## Notes on change in volume per atom and distance to the site's neighbours of point defects in crystals that contain nitrogen

This table holds the change in volume per atom and distance to the site's neighbours of 10 point defects in crystals that contain nitrogen, calculated with PBE in Quantum ESPRESSO 7.5.

```json
[
  {"crystal": "Ta2N", "crystal structure": "P-31m", "defect": "16.7% Sb", "change in volume (%)": 6.2, "mean distance to neighbours (Å)": 2.6071},
  {"crystal": "Y2Sc2AlN5", "crystal structure": "Cm", "defect": "25% Pb", "change in volume (%)": 6.4, "mean distance to neighbours (Å)": 2.5576},
  {"crystal": "Zr4CN3", "crystal structure": "R-3m", "defect": "8.33% S", "change in volume (%)": 2.9, "mean distance to neighbours (Å)": 2.5085},
  {"crystal": "Al4P3N", "crystal structure": "P-43m", "defect": "Se-doped, cell of 32 atoms", "change in volume (%)": 0.9, "mean distance to neighbours (Å)": 2.5001},
  {"crystal": "CaGaN", "crystal structure": "P4/nmm", "defect": "Mg-doped, cell of 24 atoms", "change in volume (%)": -2.3, "mean distance to neighbours (Å)": 2.3966},
  {"crystal": "ScN", "crystal structure": "rock salt", "defect": "3.7% O", "change in volume (%)": -0.2, "mean distance to neighbours (Å)": 2.2946},
  {"crystal": "Hf4N3", "crystal structure": "R3m", "defect": "25% Zr", "change in volume (%)": 0.9, "mean distance to neighbours (Å)": 2.2580},
  {"crystal": "AlN", "crystal structure": "rock salt", "defect": "Sn-doped, cell of 32 atoms", "change in volume (%)": 5.5, "mean distance to neighbours (Å)": 2.2118},
  {"crystal": "Ga3AlN4", "crystal structure": "Cmmm", "defect": "25% C", "change in volume (%)": 3.1, "mean distance to neighbours (Å)": 2.1369},
  {"crystal": "Li2CN2", "crystal structure": "I4/mmm", "defect": "S-doped, cell of 45 atoms", "change in volume (%)": 4.1, "mean distance to neighbours (Å)": 1.6282}
]
```

Y2Sc2AlN5 with 25% Pb has the largest change in volume per atom in the table, 6.4 %, and Mg-doped CaGaN has the smallest change in volume per atom, -2.3 %. Set side by side, the distances to the site's neighbours and changes in volume per atom of these crystals show no clear pattern.